**Table of maximum atomic spin moments for crystals of space group R3m that contain sulfur**

Calculations with PBEsol in VASP gave the maximum atomic spin moments shown below for 14 crystals of space group R3m that contain sulfur. Unlike the other columns, the mean atomic mass is fixed by the formula alone.

```
crystal	max. spin moment of an atom (μB)	mean atomic mass (u)
KVS2	1.854	38.54
CrAgSeS	2.878	67.72
CrCdSeS	3.209	68.86
MnNiSeS	3.370	56.17
CrCdS2	3.511	57.13
MnCoSeS	3.553	56.23
MnZnSeS	4.167	57.84
MnPbTeS	4.202	105.45
MnHgS2	4.260	79.91
MgMnS2	4.281	35.84
MnCdS2	4.281	57.87
MgMnSeS	4.293	47.57
CaMnSeS	4.307	51.51
NaGdSeS	6.774	72.82
```

The extremes of maximum atomic spin moment are 6.774 μB for NaGdSeS and 1.854 μB for KVS2. For these crystals, the maximum atomic spin moment is not a useful indicator of the mean atomic mass. MnZnSeS and MnPbTeS have nearly the same maximum atomic spin moment (4.167 μB and 4.202 μB) but clearly different mean atomic masses (57.84 u and 105.45 u).